The table lists the change in volume per atom, density of states near the Fermi level and distance to the site's neighbours of 17 point defects in crystals that contain molybdenum, as calculated with r2SCAN+D3(BJ) in VASP.

| crystal | crystal structure | defect | change in volume (%) | DOS within 0.4 eV of the Fermi level (states/eV per atom) | mean distance to neighbours (Å) |
|---|---|---|---|---|---|
| NbMoSe4 | P-6m2 | W-doped, cell of 24 atoms | -0.1 | 0.375 | 2.5404 |
| TaMoSe3S | P3m1 | 8.33% P | -0.6 | 0.341 | 2.4444 |
| TaMo3Se8 | P-6m2 | 12.5% Bi | 2.3 | 0.333 | 2.9736 |
| TiMoSe4 | P-6m2 | 25% Nb | 0.1 | 0.330 | 2.5653 |
| NbMoSe3S | P3m1 | P-doped, cell of 24 atoms | 0.4 | 0.327 | 2.4309 |
| MoTe2 | P2_1/m | 6.25% Bi | -1.1 | 0.324 | 2.8314 |
| WMoTe4 | Pmn2_1 | 12.5% As | -3.9 | 0.319 | 2.6419 |
| NbW2MoS8 | Cm | 6.25% P | -0.4 | 0.315 | 2.4104 |
| Mo4Te5Se3 | Pm | 10% P | -2.2 | 0.311 | 2.4184 |
| MoTeSe | Pmn2_1 | 12.5% As | -2.6 | 0.301 | 2.5358 |
| WMo3Te8 | Pm | Se-doped, cell of 24 atoms | -0.8 | 0.273 | 2.5247 |
| W3MoTe4Se4 | Pm | 25% Br | -2.4 | 0.247 | 2.6093 |
| NbMo3Se4S4 | Pm | 25% Sb | 3.1 | 0.239 | 2.9000 |
| W3MoTe6S2 | Pm | 8.33% Cl | -1.1 | 0.217 | 2.7056 |
| TaMoSeS3 | P3m1 | Sc-doped, cell of 24 atoms | 1.8 | 0.211 | 2.5218 |
| ReWMo2S8 | Pmm2 | Bi-doped, cell of 24 atoms | 4.5 | 0.126 | 2.6285 |
| ReMo3S8 | Pmm2 | 12.5% As | 1.2 | 0.013 | 2.5495 |

Bi-doped ReWMo2S8 shows the largest change in volume per atom of the table and WMoTe4 with 12.5% As the smallest. In these data, the change in volume per atom gives no clear indication of the density of states near the Fermi level. Averaged over the 7 crystals that contain tellurium, the change in volume per atom is -2.0 %. The remaining crystals average 1.2 %.